# Computed volume per atom, density and minimum direct gap of selected crystals that contain indium

The table below lists the volume per atom, density and minimum direct gap of 9 crystals that contain indium, as calculated with r2SCAN+D3(BJ) in the unnamed plane-wave code. No calculation enters the mean atomic mass, which is determined by the formula of each crystal.

\begin{tabular}{lrrrrr}
\hline
crystal & structure & volume per atom (Å³) & density (g/cm³) & mean atomic mass (u) & minimum direct gap (eV) \\
\hline
GaInN2 & R-3m & 10.87 & 8.12 & 53.1 & 1.257 \\
GaInCdO4 & R3m & 12.62 & 6.78 & 51.6 & 1.256 \\
InP & zinc blende & 25.42 & 4.76 & 72.9 & 1.107 \\
GaIn2Se3 & P1 & 27.83 & 5.33 & 89.4 & 1.006 \\
InAgS2 & I-42d & 24.22 & 4.92 & 71.7 & 0.838 \\
GaInS3 & R3c & 19.90 & 4.69 & 56.1 & 1.103 \\
AgInTe2 & I-42d & 33.47 & 5.93 & 119.5 & 0.593 \\
Ga2InP3 & I-4m2 & 21.70 & 4.43 & 57.9 & 1.687 \\
Ga3InTe4 & P3m1 & 31.67 & 5.47 & 104.3 & 0.867 \\
\hline
\end{tabular}

- The minimum direct gap ranges from 0.593 eV for AgInTe2 to 1.687 eV for Ga2InP3.
- In general, a larger volume per atom goes together with a smaller minimum direct gap in this set, although the relation is not strict.
- GaIn2Se3 and InAgS2 illustrate that the relation is not strict: GaIn2Se3 has the larger volume per atom of the two (27.83 Å³ against 24.22 Å³), yet the larger minimum direct gap (1.006 eV against 0.838 eV).
- For the subset of 6 crystals that contain gallium, the average minimum direct gap amounts to 1.196 eV, whereas the other crystals give an average of 0.846 eV.